This table collects calculated formation energy, density and mean nearest-neighbour distance for 19 crystals that contain aluminium. The calculations used MACE-MPA-0 and were carried out in MACE 0.3.16. Mean atomic masses are taken from the chemical formulas, not from the calculations.

| crystal | structure | mean atomic mass (u) | formation energy (eV/atom) | density (g/cm³) | mean nearest-neighbour distance (Å) |
|---|---|---|---|---|---|
| MnAlAgPt | F-43m | 96 | -0.382 | 10.381 | 2.71 |
| AlSb | Immm | 74 | 0.072 | 5.318 | 2.87 |
| TaAl2Co3 | Pmma | 69 | -0.452 | 9.022 | 2.53 |
| La2AlBiO6 | C2/m | 61 | -2.832 | 7.234 | 2.08 |
| AlIn5N6 | R3 | 57 | -0.195 | 6.299 | 2.06 |
| AlNiCu2 | Heusler | 53 | -0.226 | 7.309 | 2.50 |
| TiNbAl3Co3 | R-3m | 50 | -0.237 | 6.077 | 2.64 |
| Al2InP3 | Cmc2_1 | 44 | -0.489 | 3.207 | 2.42 |
| Al2Ga | C2/c | 41 | 0.020 | 4.058 | 2.85 |
| Ga3AlN4 | Cm | 37 | -0.766 | 5.301 | 1.93 |
| Al7Ni3 | Im-3m | 36 | -0.445 | 4.127 | 2.45 |
| Al2InN3 | Cmc2_1 | 35 | -0.923 | 4.817 | 1.95 |
| Y2AlBN4 | Cm | 34 | -1.065 | 4.198 | 1.80 |
| ScAlGa2N4 | Cmm2 | 33 | -0.764 | 5.592 | 2.06 |
| AlBAsN | P3m1 | 32 | -0.586 | 4.134 | 1.81 |
| AlInB2N4 | P-4m2 | 27 | -0.513 | 4.978 | 1.74 |
| ScAlN2 | P-4m2 | 25 | -1.443 | 3.316 | 1.98 |
| MgAl2O4 | Cmcm | 20 | -3.021 | 3.825 | 1.92 |
| MnAl2B6 | C2/m | 19 | -0.130 | 3.975 | 1.90 |

MnAlAgPt shows the highest density in the table (10.381 g/cm³). The lowest density belongs to Al2InP3 (3.207 g/cm³). Crystals with a higher mean atomic mass tend to have a higher density as well, though not without exception. Compare Al2InP3 and AlInB2N4: the mean atomic mass is 44 u for Al2InP3 and 27 u for AlInB2N4, so Al2InP3 has the higher mean atomic mass. Its density is nevertheless lower, at 3.207 g/cm³ against 4.978 g/cm³. Al2InP3 is less dense than AlInB2N4 although its atoms are heavier. The reason is the volume per atom, which is 22.586 Å³ for Al2InP3 against 9.150 Å³ for AlInB2N4.